Calculations with PBE in Elk 10.4.9 supplied the minimum direct gaps for the 17 crystals that contain scandium listed here. Before these calculations, the structures were relaxed with a different method, PBEsol. The column for mean atomic mass stands apart from the others, since it is obtained from the formula alone.

```
crystal,structure,mean atomic mass (u),minimum direct gap (eV)
ScTaO4,P-4m2,48,3.02
Sc3GaN4,P4/mmm,33,0.22
ScInN2,P3m1,47,1.51
Sc2InN3,I4/mmm,41,0.56
YScAlN3,I4mm,34,0.52
ScAl3N4,Pm-3m,23,2.07
LaScO3,cubic perovskite,46,2.87
ScAlP2,P3m1,33,1.79
Sc5In2N7,I4/mmm,39,0.24
Sc2GaInO6,R3,37,3.49
MgSc2S4,spinel,35,1.55
ScAlN2,P4/mmm,25,0.70
ScGaIn2N4,P3m1,50,0.71
YScInN3,I4mm,48,0.66
ScBiTeO2,I4mm,83,1.68
ScGaN2,P-3m1,36,1.01
Sc5InN6,C2/m,35,0.96
```

Of all the entries, Sc2GaInO6 shows the largest minimum direct gap and Sc3GaN4 the smallest: 3.49 eV against 0.22 eV. Knowing the minimum direct gap of one of these crystals says little about its mean atomic mass.